This table lists formation energy and longitudinal speed of sound for 12 crystals of four elements, all calculated with SCAN in VASP.

```
crystal     structure  formation energy (eV/atom)  longitudinal speed of sound (km/s)
CaZrAl2O6      P4/mmm                     -3.3258                                 9.4
MgZrAl2O6      P4/mmm                     -3.0439                                 9.1
SrZrAl2O6      P4/mmm                     -3.3318                                 8.8
Al2BAsP2        I-4m2                     -0.3404                                 7.7
ZrAl2PbO6      P4/mmm                     -2.8652                                 7.5
Ba2ZrSnO6      P4/mmm                     -3.1074                                 6.8
Al2GaAsP2       I-4m2                     -0.5938                                 6.8
Ba2TiPbO6       Fm-3m                     -2.7207                                 6.2
Ba2ZrPbO6      P4/mmm                     -2.8013                                 6.0
Al2InAsP2       I-4m2                     -0.5512                                 5.8
Al3BiSbP         P3m1                     -0.1994                                 4.8
SnPb3Te3Se     P4/mmm                     -0.3911                                 3.3
```

Formation energy and longitudinal speed of sound mostly pull in opposite directions in this table. One exception is Al2BAsP2 against Ba2ZrPbO6: Al2BAsP2 has the higher formation energy (-0.3404 eV/atom versus -2.8013 eV/atom), but its longitudinal speed of sound is higher, 7.7 km/s versus 6.0 km/s. Look at MgZrAl2O6 9.1 km/s, CaZrAl2O6 9.4 km/s, SrZrAl2O6 8.8 km/s. One element moves down the group, and longitudinal speed of sound doesn't move in a single direction. Take the 6 crystals that contain zirconium: mean longitudinal speed of sound 7.9 km/s. The others: mean longitudinal speed of sound 5.8 km/s. The range of longitudinal speed of sound runs from 3.3 km/s for SnPb3Te3Se up to 9.4 km/s for CaZrAl2O6.